**Computed electron affinity, band gap, surface energy and mean nearest-neighbour distance, films with (110) faces**

This table holds electron affinity, band gap, surface energy and mean nearest-neighbour distance of 6 films with (110) faces, all worked out by calculation in VASP with r2SCAN.

<table>
<tr><th>crystal</th><th>crystal structure</th><th>film</th><th>electron affinity (eV)</th><th>band gap (eV)</th><th>surface energy (J/m²)</th><th>mean nearest-neighbour distance (Å)</th></tr>
<tr><td>HfSnO4(110)</td><td>I4_1md</td><td>4.8 Å</td><td>5.147</td><td>2.9</td><td>1.49</td><td>1.9706</td></tr>
<tr><td>AgGaS2(110)</td><td>I-42d</td><td>12.0 Å</td><td>4.163</td><td>2.1</td><td>0.45</td><td>2.3139</td></tr>
<tr><td>NaNO2(110)</td><td>Imm2</td><td>12.1 Å</td><td>3.202</td><td>2.8</td><td>0.17</td><td>1.5478</td></tr>
<tr><td>SiO2(110)</td><td>I-42d</td><td>5.3 Å</td><td>2.888</td><td>4.9</td><td>1.41</td><td>1.6190</td></tr>
<tr><td>TiRuTe(110)</td><td>half-Heusler</td><td>4.3 Å</td><td>3.810</td><td>0.3</td><td>1.35</td><td>2.3809</td></tr>
<tr><td>InCuSe2(110)</td><td>I-42d</td><td>6.1 Å</td><td>4.363</td><td>1.0</td><td>0.40</td><td>2.4129</td></tr>
</table>

Broadly, as the mean nearest-neighbour distance rises here, the band gap falls. One exception: HfSnO4(110) has a larger mean nearest-neighbour distance than NaNO2(110), 1.9706 Å against 1.5478 Å, but a larger band gap, 2.9 eV against 2.8 eV. The 3 crystals that contain oxygen have a mean band gap of 3.5 eV. The others average 1.1 eV. The smallest band gap is that of TiRuTe(110), 0.3 eV. The largest is that of SiO2(110), 4.9 eV.